**Crystals that contain tantalum: effective hole mass and mean nearest-neighbour distance**

Using VASP with PBE, the effective hole mass and mean nearest-neighbour distance were calculated for 7 crystals that contain tantalum. The table below shows what came out.

```
crystal      structure  hole mass (mₑ)  mean nearest-neighbour distance (Å)
Sr2TaBiO6         Pmm2            1.18                                2.105
TaAlO4            Cmmm            1.71                                1.961
TaSbO5            Cmmm            2.29                                1.919
TaVS5           Pmn2_1            1.14                                2.197
YTi2TaO8         I-4m2            3.96                                1.874
SrLi2TaNbO7     P4/mmm            1.78                                2.048
YTaO4             P2_1            1.88                                2.046
```

Among these crystals, the mean nearest-neighbour distance is largest for TaVS5, where it reaches 2.197 Å. It is smallest for YTi2TaO8, at 1.874 Å. There is a tendency in the table: where the mean nearest-neighbour distance is larger, the effective hole mass is usually smaller. It is a tendency, not a strict law, so some crystals may not follow it. SrLi2TaNbO7 does not follow this pattern. Its mean nearest-neighbour distance of 2.048 Å is larger than the 1.961 Å of TaAlO4, yet its effective hole mass, 1.78 mₑ, is larger than that of TaAlO4 (1.71 mₑ).